We calculated the surface energy and mean nearest-neighbour distance for 12 films that contain niobium using SevenNet-0 in SevenNet, and the results are gathered in the table.

| crystal | crystal structure | film | surface energy (J/m²) | mean nearest-neighbour distance (Å) |
|---|---|---|---|---|
| Li2TaNbO6(11-20) | R-3 | 7.8 Å | 0.97 | 1.9462 |
| NbVC(010) | P2_1/m | 6.0 Å | 2.76 | 2.0271 |
| TaNbC2(11-20) | P-6m2 | 5.5 Å | 2.02 | 2.0724 |
| NaNbO2(11-20) | P6_3/mmc | 7.4 Å | 1.46 | 2.1136 |
| Zr2NbN3(10-10) | P-3m1 | 8.3 Å | 1.89 | 2.1576 |
| HfNbC2(110) | P4/mmm | 6.8 Å | 1.75 | 2.2380 |
| NbMnP(010) | Pnma | 5.4 Å | 2.18 | 2.3968 |
| TaNb2P3(11-20) | P-6m2 | 8.3 Å | 1.86 | 2.4928 |
| Nb2AsP(010) | Imm2 | 6.8 Å | 1.91 | 2.5535 |
| NbAs2(010) | C2/m | 5.1 Å | 1.25 | 2.5682 |
| TaNb3Mo2(11-20) | P-3m1 | 9.1 Å | 2.47 | 2.7001 |
| TaNb(010) | Cmmm | 18.6 Å | 2.35 | 2.8221 |

The mean nearest-neighbour distance does not appear to depend in any clear way on the surface energy for these crystals.